### Computed elastic constant C11, longitudinal speed of sound and bulk modulus for crystals of three elements

Using VASP and HSE06, we obtained the elastic constant C11, longitudinal speed of sound and bulk modulus of 11 crystals of three elements, listed in the table that follows. Unlike the calculated values, the mean atomic mass comes from the formula rather than from the calculations.

\begin{tabular}{lrrrrr}
\hline
crystal & structure & mean atomic mass (u) & C11 (GPa) & longitudinal speed of sound (km/s) & bulk modulus (GPa) \\
\hline
B2AsN & P-4m2 & 27.6 & 488.8 & 9.8 & 225.3 \\
KTaO3 & cubic perovskite & 53.6 & 469.9 & 7.5 & 214.2 \\
CaSiO3 & cubic perovskite & 23.2 & 394.9 & 10.6 & 246.9 \\
NbCoGe & half-Heusler & 74.8 & 362.8 & 6.6 & 205.7 \\
NbRuP & half-Heusler & 75.0 & 312.3 & 6.6 & 226.9 \\
B2SbAs & P-4m2 & 54.6 & 286.0 & 6.9 & 125.8 \\
CdSiAs2 & I-42d & 72.6 & 107.0 & 4.8 & 69.8 \\
AlCuSe2 & I-42d & 62.1 & 97.5 & 4.8 & 70.9 \\
MgCdSe2 & P-4m2 & 73.7 & 78.2 & 4.0 & 49.8 \\
MgCdTe2 & P-4m2 & 98.0 & 61.5 & 3.5 & 38.5 \\
Cs2PtCl6 & Fm-3m & 74.8 & 15.8 & 2.1 & 9.7 \\
\hline
\end{tabular}

Crystals with a higher longitudinal speed of sound tend to have a higher elastic constant C11 as well, though not necessarily without exceptions. One exception is given by B2SbAs and NbCoGe: the longitudinal speed of sound is higher for B2SbAs (6.9 km/s) than for NbCoGe (6.6 km/s), while the elastic constant C11 is lower for B2SbAs (286.0 GPa) than for NbCoGe (362.8 GPa).